**Values of band gaps in crystals that contain phosphorus**

The band gaps in this table rest on calculations with G0W0@PBE in ABINIT 10.8.3 and cover 18 crystals that contain phosphorus. Before these calculations, a relaxation with PBEsol fixed the crystal structures. The mean atomic mass listed here derives from the formula and needs no calculation.

| crystal | structure | mean atomic mass (u) | band gap (eV) |
|---|---|---|---|
| In2AsP | P3m1 | 83.88 | 0.6 |
| B3Sb2P | P3m1 | 51.15 | 0.9 |
| Ga3SbAsP | Cm | 72.80 | 0.9 |
| Ga2InAsP2 | P3m1 | 65.19 | 1.1 |
| GaInP2 | P3m1 | 61.62 | 1.3 |
| Al3AsP2 | P3m1 | 36.30 | 2.0 |
| OsP2 | Pnnm | 84.06 | 0.7 |
| GaBPN | P3m1 | 31.38 | 1.5 |
| Ga3AsP2 | P3m1 | 57.67 | 1.8 |
| Ga3As2P | P3m1 | 65.00 | 1.3 |
| LiMgP | half-Heusler | 20.74 | 2.4 |
| Ga2AsP | P3m1 | 61.34 | 1.4 |
| GaInAsP | Pmm2 | 72.61 | 0.8 |
| Al2SbP | P3m1 | 51.67 | 0.9 |
| Cs4PCl | P-6m2 | 99.68 | 1.1 |
| NaLi2P | Heusler | 16.96 | 2.4 |
| GaAlP2 | P-4m2 | 39.66 | 2.3 |
| KSnP | P6_3mc | 62.93 | 1.7 |

In most pairs of crystals, the one with the higher mean atomic mass has the smaller band gap. Compared with B3Sb2P, KSnP has a higher mean atomic mass (62.93 u against 51.15 u) and still a band gap that is larger (1.7 eV against 0.9 eV). The mean band gap is 0.9 eV for the 3 crystals that contain antimony and 1.5 eV for all other entries.

Calculations of this kind do not show whether all of these crystals can be made. Some of them exist only on paper.